**Defect formation energy and maximum shift of a host atom of point defects in crystals that contain rhodium**

What follows are calculated defect formation energy and maximum shift of a host atom for 13 point defects in crystals that contain rhodium. I did the calculations in UPET 0.3.1 at the PET-MAD-S 1.6 level.

<table>
<tr><th>crystal</th><th>crystal structure</th><th>defect</th><th>defect formation energy (eV)</th><th>max. shift of a host atom (Å)</th></tr>
<tr><td>ThAlRh</td><td>P-62m</td><td>B interstitial, cell of 28 atoms</td><td>1.38</td><td>0.49</td></tr>
<tr><td>Al2RhIr</td><td>P4/mmm</td><td>Al vacancy, cell of 31 atoms</td><td>2.55</td><td>0.07</td></tr>
<tr><td>Al2CuRh</td><td>P4/mmm</td><td>Rh-on-Cu antisite, cell of 32 atoms</td><td>-1.94</td><td>0.06</td></tr>
<tr><td>Al2RhRu</td><td>P4/mmm</td><td>Ru vacancy, cell of 31 atoms</td><td>1.63</td><td>0.03</td></tr>
<tr><td>RhMo</td><td>R-3m</td><td>Rh-on-Mo antisite, −1% biaxial strain in the (0001) plane, cell of 32 atoms</td><td>-0.56</td><td>0.02</td></tr>
<tr><td>MgRh</td><td>CsCl type</td><td>Rh vacancy, cell of 31 atoms</td><td>0.26</td><td>0.04</td></tr>
<tr><td>Pt2Rh</td><td>CdI2 type</td><td>Rh vacancy, +1.5% biaxial strain in the (0001) plane, cell of 26 atoms</td><td>1.45</td><td>0.06</td></tr>
<tr><td>Al6Cu5Rh</td><td>Pmmm</td><td>Rh-on-Cu antisite (next to 8 Al and 6 Cu), cell of 24 atoms</td><td>-2.21</td><td>0.05</td></tr>
<tr><td>Li2ZrRh4Bi</td><td>R-3m</td><td>Li-on-Rh antisite (14-fold site), cell of 32 atoms</td><td>0.13</td><td>0.10</td></tr>
<tr><td>HfRh3</td><td>Cu3Au type</td><td>Hf vacancy, cell of 31 atoms</td><td>2.82</td><td>0.06</td></tr>
<tr><td>PtRh5B6</td><td>R32</td><td>Rh vacancy (site 2 of 2), cell of 23 atoms</td><td>2.84</td><td>0.12</td></tr>
<tr><td>RhTe2</td><td>Pa-3</td><td>Rh vacancy, cell of 23 atoms</td><td>-0.53</td><td>0.08</td></tr>
<tr><td>Rh3W</td><td>P6_3/mmc</td><td>W vacancy, +1% biaxial strain in the (0001) plane, cell of 23 atoms</td><td>1.74</td><td>0.04</td></tr>
</table>

The defect formation energy ranges from -2.21 eV for the Rh-on-Cu antisite in Al6Cu5Rh up to 2.84 eV for the Rh vacancy in PtRh5B6. Maximum shift of a host atom and defect formation energy don't seem to be connected here in any obvious way. These are neutral defects, with energies referred to the pure elements for the atoms added or removed.